Using PET-MAD-S 1.6 in UPET 0.3.1, we calculated the outward shift of the neighbours, defect formation energy and maximum shift of a host atom of 10 point defects in crystals that contain iridium, and the results are collected in the table below.

| crystal | crystal structure | defect | mean outward shift of neighbours (Å) | defect formation energy (eV) | max. shift of a host atom (Å) |
|---|---|---|---|---|---|
| BaIr2P2 | I4/mmm | Ir-on-P antisite, cell of 25 atoms | -0.11 | 1.8 | 0.36 |
| TiIrO4 | Cmmm | Ti vacancy, cell of 23 atoms | 0.18 | 10.1 | 0.23 |
| PdPt2IrSi4 | Pm | Si vacancy (site 3 of 4), +2% biaxial strain in the (001) plane, cell of 31 atoms | 0.04 | 1.9 | 0.21 |
| LiAgIr2O6 | R3 | Li vacancy, cell of 39 atoms | 0.11 | 3.7 | 0.11 |
| CaHfZnIr | F-43m | Ir-on-Zn antisite, cell of 32 atoms | -0.04 | -1.5 | 0.11 |
| Al2RhIr | P4/mmm | Al-on-Rh antisite, cell of 32 atoms | 0.07 | 2.5 | 0.07 |
| AlIr | CsCl type | Ir-on-Al antisite, cell of 32 atoms | 0.06 | 5.6 | 0.06 |
| Ir | fcc | Ir vacancy, cell of 35 atoms | -0.04 | 1.6 | 0.04 |
| Ta2NbIr | Heusler | Ir vacancy, cell of 31 atoms | -0.03 | 4.6 | 0.03 |
| RhIr3 | I4/mmm | Rh vacancy, cell of 31 atoms | -0.02 | 1.8 | 0.03 |

- On the whole, crystals with a higher defect formation energy also have a larger outward shift of the neighbours, though the rule is not strict.
- One pair that breaks the pattern is the Ir-on-Al antisite in AlIr and the Li vacancy in LiAgIr2O6. Although the Ir-on-Al antisite in AlIr has a higher defect formation energy (5.6 eV, compared with 3.7 eV for the Li vacancy in LiAgIr2O6), its outward shift of the neighbours is smaller (0.06 Å, compared with 0.11 Å).
- For defect formation energy, the Ti vacancy in TiIrO4 sits at the upper end of the table with 10.1 eV and the Ir-on-Zn antisite in CaHfZnIr at the lower end with -1.5 eV.

Each defect carries no charge, and its energy assumes that atoms are exchanged with the pure elements.